Volume per atom and density of crystals that contain tin

The following table summarizes the volume per atom and density of 15 crystals that contain tin, as calculated with VASP at the LAK level. The mean atomic mass was obtained from the formula and not from the calculations.

| crystal | structure | mean atomic mass (u) | volume per atom (Å³) | density (g/cm³) |
|---|---|---|---|---|
| SnSe | rock salt | 98.8 | 29.36 | 5.6 |
| Si4Ge3Sn3 | Imm2 | 68.6 | 26.09 | 4.4 |
| SnC | zinc blende | 65.4 | 16.58 | 6.5 |
| GeSn2P4 | P2_1/m | 62.0 | 28.49 | 3.6 |
| CeSnO4 | R-3m | 53.8 | 12.45 | 7.2 |
| ZnSnN2 | Pmn2_1 | 53.0 | 14.10 | 6.2 |
| Sc2SnPbO6 | Pmm2 | 51.2 | 16.58 | 5.1 |
| Ca3SnO | Pm-3m | 51.0 | 22.95 | 3.7 |
| Si3Sn | Fmm2 | 50.7 | 25.29 | 3.3 |
| Sr2TiSnO6 | P4/mmm | 43.8 | 12.94 | 5.6 |
| GeSnO4 | Cmmm | 42.6 | 10.86 | 6.5 |
| GeSnO4 | F-43m | 42.6 | 24.86 | 2.8 |
| Ca2TiSnO6 | Fm-3m | 34.3 | 12.42 | 4.6 |
| Si3SnC4 | P3m1 | 31.4 | 11.88 | 4.4 |
| CaSnB2O6 | R-3 | 27.6 | 11.11 | 4.1 |

The volume per atom ranges from 10.86 Å³ for GeSnO4 (Cmmm) to 29.36 Å³ for SnSe. A higher mean atomic mass is generally accompanied by a larger volume per atom, although the trend is not strict. This tendency does not hold for CeSnO4 and GeSnO4 (F-43m). Although CeSnO4 has the higher mean atomic mass of the two (53.8 u against 42.6 u), its volume per atom, 12.45 Å³, is smaller than that of GeSnO4 (F-43m), 24.86 Å³. The 8 crystals that contain oxygen have a mean volume per atom of 15.52 Å³, compared with 21.68 Å³ for the others.